Elastic constant C11, elastic constant C44, volume per atom and density of states near the Fermi level across crystals of the CsCl type

The table lists the elastic constant C11, elastic constant C44, volume per atom and density of states near the Fermi level of 15 crystals of the CsCl type, calculated with PBE in CP2K 2026.2.

| crystal | C11 (GPa) | C44 (GPa) | volume per atom (Å³) | DOS within 0.2 eV of the Fermi level (states/eV per atom) |
|---|---|---|---|---|
| AlNi | 200 | 117.9 | 12.1 | 0.4 |
| GaRu | 294 | 107.9 | 14.0 | 1.0 |
| TiRu | 419 | 87.5 | 14.6 | 0.3 |
| VMn | 481 | 85.8 | 12.0 | 0.4 |
| HfRu | 375 | 77.1 | 17.1 | 0.2 |
| ZrRu | 339 | 63.3 | 17.6 | 0.3 |
| NbMo | 377 | 61.0 | 17.0 | 0.6 |
| MgAg | 78 | 51.3 | 18.8 | 0.3 |
| LiCu | 39 | 43.5 | 12.9 | 0.3 |
| CaIn | 43 | 33.8 | 29.1 | 0.5 |
| LiAg | 47 | 31.2 | 16.1 | 0.3 |
| LiMg | 37 | 29.5 | 20.5 | 0.4 |
| CaY | 33 | 25.3 | 35.9 | 1.7 |
| PtGe | 159 | 8.6 | 16.3 | 0.5 |
| ZnPb | 47 | 1.9 | 25.0 | 0.5 |

The elastic constant C44 ranges from 1.9 GPa for ZnPb to 117.9 GPa for AlNi. The elastic constant C44 tends to be higher where the elastic constant C11 is higher.

One exception: PtGe has a higher elastic constant C11 than LiCu (159 GPa against 39 GPa), while its elastic constant C44 is lower (8.6 GPa against 43.5 GPa). Moving one element down its group gives TiRu 87.5 GPa, ZrRu 63.3 GPa, HfRu 77.1 GPa. The elastic constant C44 changes direction along the way. Averaged over the 4 crystals that contain ruthenium, the elastic constant C44 is 84.0 GPa. The remaining crystals average 44.5 GPa.